### Table of degree of spin polarisation near the Fermi level, density and elastic constant C12 for crystals with the Heusler structure

For 12 crystals with the Heusler structure, we worked out the degree of spin polarisation near the Fermi level, density and elastic constant C12. The method was r2SCAN, and the program was VASP 6.6.1. The table shows the values.

| crystal | degree of spin polarisation (%) | density (g/cm³) | C12 (GPa) |
|---|---|---|---|
| MnCo2Si | 98.9 | 7.66 | 178 |
| TiCo2Sn | 98.9 | 8.50 | 128 |
| ZrCo2Sn | 95.6 | 8.87 | 115 |
| MnRu2Sn | 83.9 | 10.46 | 152 |
| FeCo2Pb | 83.5 | 11.26 | 132 |
| ZrGaCo2 | 78.0 | 8.46 | 127 |
| TaFe2W | 54.6 | 14.15 | 187 |
| FeNi2Sb | 42.6 | 9.18 | 153 |
| MnAu2Sn | 34.3 | 12.62 | 104 |
| MnNi2Si | 25.0 | 7.32 | 184 |
| MnAg2Sn | 22.9 | 8.75 | 91 |
| GaFeCo2 | 4.7 | 8.88 | 162 |

The highest elastic constant C12 belongs to TaFe2W, with 187 GPa. The lowest elastic constant C12 belongs to MnAg2Sn, with 91 GPa. Looking at the density and the elastic constant C12 together, we find no clear relation between them. MnAg2Sn and GaFeCo2 have almost the same density, 8.75 g/cm³ and 8.88 g/cm³. But their elastic constant C12 is clearly different: 91 GPa for MnAg2Sn and 162 GPa for GaFeCo2.